### Band gaps of crystals that contain tin

Using GPAW, I obtained the band gaps of 7 crystals that contain tin at the SCAN level. These calculated values are listed in the table. All calculations start from structures that I relaxed previously with PBEsol. The mean atomic mass follows from the formula and does not depend on the calculations.

```
crystal,mean atomic mass (u),band gap (eV)
VCoSn (half-Heusler),76.2,1.00
SnO2 (P3_221),50.2,2.24
NbCoSn (half-Heusler),90.2,1.20
NaSnN (P6_3mc),51.9,1.46
TaCoSn (half-Heusler),119.5,1.23
Si21GeSn2 (Cm),37.5,0.48
GeSnS2 (R-3m),63.9,0.00
```

The band gaps and mean atomic masses in the table do not vary together in any evident manner. The band gap ranges from 0.00 eV for GeSnS2 to 2.24 eV for SnO2. Along VCoSn 1.00 eV, NbCoSn 1.20 eV, TaCoSn 1.23 eV, where one element descends its group, each step brings a rise in the band gap.